Crystals that contain lithium: calculated band gaps

Using VASP, we computed the band gaps of 6 crystals that contain lithium at the TASK level. The results are listed in the table. The geometries underlying these results were relaxed with HSE06 in a preceding step. Unlike the other columns, the mean atomic mass does not result from the calculations and is obtained from the formula alone.

```
crystal,structure,band gap (eV),mean atomic mass (u)
LiScO2,R-3m,5.61,21.0
Li2CO3,P6_3/mcm,5.38,12.3
LiGaO2,R-3m,5.07,27.2
LiTaO3,R3c,4.89,47.2
Li9BiSb2,Immm,1.88,42.9
Li3VTe4,P-43m,1.42,72.8
```

Of all entries, the band gap is largest for LiScO2, at 5.61 eV, and smallest for Li3VTe4, at 1.42 eV. For the majority of entries, a crystal whose band gap is larger than that of another has a lower mean atomic mass. Comparing LiScO2 and Li2CO3 shows a deviation from this behaviour, since LiScO2 combines a larger band gap (5.61 eV against 5.38 eV) with a mean atomic mass that is higher (21.0 u against 12.3 u).